**Calculated Young's modulus, bulk modulus and Poisson's ratio of crystals that contain zinc**

Calculated Young's modulus, bulk modulus and Poisson's ratio for 9 crystals that contain zinc are given in the table. The calculations used bond-order as implemented in LAMMPS 22 Jul 2025.

| crystal | structure | Young's modulus (GPa) | bulk modulus (GPa) | Poisson's ratio |
|---|---|---|---|---|
| Zn5CdTe6 | P31m | 57 | 53 | 0.322 |
| Zn3CdTe4 | P-43m | 53 | 48 | 0.317 |
| ZnCd4Te5 | R3m | 45 | 40 | 0.313 |
| Zn2CdTe3 | C222_1 | 54 | 48 | 0.313 |
| ZnCd7Te8 | P3m1 | 44 | 38 | 0.307 |
| ZnCd4Te5 | Imm2 | 47 | 40 | 0.307 |
| ZnCd2Te3 | Cm | 48 | 41 | 0.304 |
| ZnCdTe2 | I-42d | 53 | 45 | 0.303 |
| ZnCd2Te3 | Cmc2_1 | 51 | 43 | 0.300 |

The Young's modulus ranges from 44 GPa for ZnCd7Te8 to 57 GPa for Zn5CdTe6. There is a general tendency for the Young's modulus to be higher in crystals whose bulk modulus is higher, with some departures.